A worked example: net spin moment per atom, mean nearest-neighbour distance, density of states near the Fermi level and density in crystals of space group P-3m1

We calculated the net spin moment per atom, mean nearest-neighbour distance, density of states near the Fermi level and density of 9 crystals of space group P-3m1 with PBE, running the calculations in GPAW. The table gathers the results.

| crystal | net moment per atom (μB) | mean nearest-neighbour distance (Å) | DOS within 0.2 eV of the Fermi level (states/eV per atom) | density (g/cm³) |
|---|---|---|---|---|
| Fe5Co | 1.550 | 2.475 | 1.40 | 8.459 |
| MnFe3Co2 | 2.130 | 2.462 | 0.90 | 8.156 |
| Zr2CrCN2 | 0.390 | 2.219 | 0.26 | 6.754 |
| NbMnAs2 | 0.728 | 2.530 | 0.76 | 7.323 |
| TaMnP2 | 0.504 | 2.400 | 0.52 | 8.543 |
| SrTi2Si2 | 0.376 | 2.719 | 0.73 | 3.309 |
| TiSn | 0.522 | 2.769 | 0.95 | 5.697 |
| MnCrAs2 | 1.316 | 2.524 | 0.63 | 6.635 |
| MnCrP2 | 0.337 | 2.321 | 0.62 | 5.606 |

A crystal with a higher density of states near the Fermi level will, more often than not, also have a larger mean nearest-neighbour distance. Not every pair follows this rule. Fe5Co has a higher density of states near the Fermi level than SrTi2Si2 (1.40 states/eV per atom against 0.73 states/eV per atom), yet its mean nearest-neighbour distance is smaller: 2.475 Å against 2.719 Å.

Of all the crystals listed, Fe5Co has the highest density of states near the Fermi level and Zr2CrCN2 the lowest density of states near the Fermi level, with 1.40 states/eV per atom and 0.26 states/eV per atom. Group the crystals by whether they contain chromium. The 3 that do have a mean density of states near the Fermi level of 0.50 states/eV per atom, the others one of 0.88 states/eV per atom.